# Crystals that contain tantalum: Poisson's ratio and Debye temperature

The Poisson's ratio and Debye temperature of 10 crystals that contain tantalum were obtained from MACE-MPA-0+D3(BJ) calculations run in MACE, and the results are tabulated here.

| crystal | structure | Poisson's ratio | elastic Debye temperature (K) |
|---|---|---|---|
| MgTaVO6 | Amm2 | 0.366 | 284.14 |
| LaTaPb2O6 | C2/m | 0.362 | 275.59 |
| Ba2TaBiO6 | C2/m | 0.359 | 305.63 |
| ScTaPb2O6 | P2_1/c | 0.322 | 376.03 |
| LaTaSn2O6 | C2/m | 0.316 | 312.68 |
| Lu2TaNbO8 | P2 | 0.314 | 396.79 |
| TaNb3Sb4 | Pmm2 | 0.307 | 340.13 |
| LuYTa2O8 | P2 | 0.299 | 390.60 |
| SrLi2TaNbO7 | I4mm | 0.245 | 519.29 |
| Li4Ta3NbO12 | R3 | 0.226 | 529.06 |

The Debye temperature ranged from 275.59 K for LaTaPb2O6 to 529.06 K for Li4Ta3NbO12. Where the Debye temperature was higher, the Poisson's ratio was usually lower. The tendency did not hold for MgTaVO6 and LaTaPb2O6. MgTaVO6 had a Debye temperature of 284.14 K and a Poisson's ratio of 0.366, while LaTaPb2O6 had 275.59 K and 0.362, so the higher Debye temperature came with the higher Poisson's ratio. Averaged over the 4 crystals that contain niobium, the Debye temperature was 446.32 K. For the rest it was 324.11 K.